We calculated the Fermi velocity and maximum atomic spin moment of 11 crystals of two elements with rVV10, using VASP 6.6.1. The results are listed below.

| crystal | structure | mean Fermi velocity (×10⁵ m/s) | max. spin moment of an atom (μB) |
|---|---|---|---|
| FeI2 | CdI2 type | 0.984 | 3.38 |
| CoI2 | CdI2 type | 1.132 | 2.25 |
| FeTe | P4/nmm | 2.724 | 2.00 |
| VSe2 | CdI2 type | 2.819 | 0.83 |
| FeCo2 | P-3m1 | 2.985 | 2.42 |
| VS2 | CdI2 type | 3.076 | 0.59 |
| ReTe2 | CdI2 type | 3.191 | 1.04 |
| FePt | WC type | 3.560 | 2.86 |
| FePd2 | P-3m1 | 4.091 | 3.02 |
| FePt2 | P-3m1 | 4.727 | 3.00 |
| CrTe2 | CdI2 type | 5.122 | 2.74 |

Sorting the rows by maximum atomic spin moment leaves the Fermi velocity without any recognisable pattern. For the 6 entries that contain iron, the mean maximum atomic spin moment comes to 2.78 μB. The other entries average 1.49 μB.